The table lists 10 crystals that contain boron with their formation energy, density and volume per atom, calculated with PBE+D3(BJ) in VASP 6.6.1. Only the mean atomic mass is taken from the formula. The other values are calculated.

```
crystal,formation energy (eV/atom),density (g/cm³),volume per atom (Å³),mean atomic mass (u)
BPO4 (I222),-2.032,2.50,11.690,17.6
AlB6PN6 (Fmm2),-0.795,2.31,10.621,14.8
Al2BAsN4 (Cm),-0.573,4.31,9.435,24.5
AlB5P3N3 (C2),-0.335,2.06,14.486,18.0
InB7P4N4 (Pmm2),-0.284,3.01,12.761,23.2
Ga2B2SbN3 (Pmm2),-0.184,5.51,12.234,40.6
ScB3N4 (P-6m2),0.185,2.58,10.713,16.7
InB7P8 (Pmm2),0.207,2.77,16.440,27.4
BSbP2 (P3m1),0.229,4.86,16.602,48.6
In2B4Sb3P3 (Amm2),0.310,5.04,20.073,60.9
```

The density ranges from 2.06 g/cm³ for AlB5P3N3 to 5.51 g/cm³ for Ga2B2SbN3. Comparing any two crystals, the one with the higher density usually has the higher mean atomic mass too. For ScB3N4 and AlB5P3N3, the density is 2.58 g/cm³ and 2.06 g/cm³, and the mean atomic mass is 16.7 u and 18.0 u. Here the crystal with the higher density has the lower mean atomic mass, against the tendency. More room per atom makes AlB5P3N3 less dense than ScB3N4. The volume per atom is 14.486 Å³ for AlB5P3N3 and 10.713 Å³ for ScB3N4, and this more than offsets the higher mean atomic mass of AlB5P3N3.